Crystals of space group P4/mmm that contain aluminium: calculated volume per atom and density

Below are calculated values of the volume per atom and density for 6 crystals of space group P4/mmm that contain aluminium, obtained with LDA in VASP. The mean atomic mass needs no calculation, as it follows from the formula alone.

| crystal | volume per atom (Å³) | mean atomic mass (u) | density (g/cm³) |
|---|---|---|---|
| Al2Cu | 15.4 | 39.2 | 4.22 |
| TiAl | 15.3 | 37.4 | 4.06 |
| Al3Cu | 14.3 | 36.1 | 4.18 |
| Ti3Al5 | 15.2 | 34.8 | 3.81 |
| ZrAl3N4 | 9.3 | 28.5 | 5.07 |
| LiAlH4 | 10.1 | 6.3 | 1.04 |

The mean atomic mass tends to follow the volume per atom, being higher for most crystals whose volume per atom is larger. Ti3Al5 and Al3Cu go against this tendency: with a volume per atom of 15.2 Å³, Ti3Al5 exceeds Al3Cu (14.3 Å³) in this respect, yet its mean atomic mass, 34.8 u, is lower than that of Al3Cu, 36.1 u. Al2Cu stands out with the largest volume per atom, 15.4 Å³, whereas the smallest value, 9.3 Å³, is found for ZrAl3N4.